**Crystals of space group I-4m2: bulk modulus, density and volume per atom**

Listed are 8 crystals of space group I-4m2 and their bulk modulus, density and volume per atom. The calculations used PBEsol and were carried out in VASP. The mean atomic mass comes from the formula alone, not from the calculations.

| crystal | bulk modulus (GPa) | mean atomic mass (u) | density (g/cm³) | volume per atom (Å³) |
|---|---|---|---|---|
| Si2Sn | 70 | 58.3 | 3.96 | 24.42 |
| CaZn2O3 | 117 | 36.5 | 4.52 | 13.40 |
| TiNbAl2 | 136 | 48.7 | 5.00 | 16.16 |
| Cd5Te4Se | 43 | 115.1 | 5.80 | 32.96 |
| ZnCd2Te3 | 44 | 112.2 | 5.81 | 32.03 |
| Lu2AsPO8 | 157 | 48.7 | 6.84 | 11.81 |
| ZnHg2SeS2 | 62 | 101.6 | 6.95 | 24.29 |
| PdPtSi | 207 | 109.9 | 12.03 | 15.16 |

- At one end of the volume per atom column stands Cd5Te4Se with 32.96 Å³. At the other end stands Lu2AsPO8 with 11.81 Å³.
- As a rule here, the bulk modulus is lower in crystals whose volume per atom is larger.
- Si2Sn and ZnHg2SeS2 go against this. Although Si2Sn has the larger volume per atom of the two (24.42 Å³ and 24.29 Å³), its bulk modulus of 70 GPa is higher than the 62 GPa of ZnHg2SeS2.